The following table covers 6 crystals that contain zirconium and gives their effective hole mass, minimum direct gap and effective electron mass as calculated with PBE+U in SIESTA. Before these runs, r2SCAN relaxes each crystal structure. Unlike the other columns, the mean atomic mass follows from the formula rather than from the calculations.

| crystal | structure | hole mass (mₑ) | minimum direct gap (eV) | electron mass (mₑ) | mean atomic mass (u) |
|---|---|---|---|---|---|
| ZrHf3O8 | Immm | 2.268 | 3.7 | 0.861 | 63 |
| KScZr2O6 | Amm2 | 1.808 | 3.6 | 1.520 | 36 |
| SrZrAl2O6 | I-42m | 0.988 | 2.8 | 1.285 | 33 |
| Sr3ZrTi2O9 | Cmmm | 1.234 | 2.8 | 0.630 | 40 |
| ZrTiPb2O6 | Fm-3m | 0.464 | 2.5 | 0.270 | 65 |
| SrZrAl2O6 | P4/mmm | 0.779 | 2.3 | 0.604 | 33 |

The minimum direct gap ranges from 2.3 eV for SrZrAl2O6 (P4/mmm) up to 3.7 eV for ZrHf3O8. Crystals with a larger effective hole mass mostly have a larger minimum direct gap as well. One exception is SrZrAl2O6 (P4/mmm) compared with ZrTiPb2O6. Its effective hole mass is larger (0.779 mₑ against 0.464 mₑ), while its minimum direct gap is smaller (2.3 eV against 2.5 eV). The mean minimum direct gap is 2.6 eV over the 3 crystals that contain strontium and 3.3 eV over the others.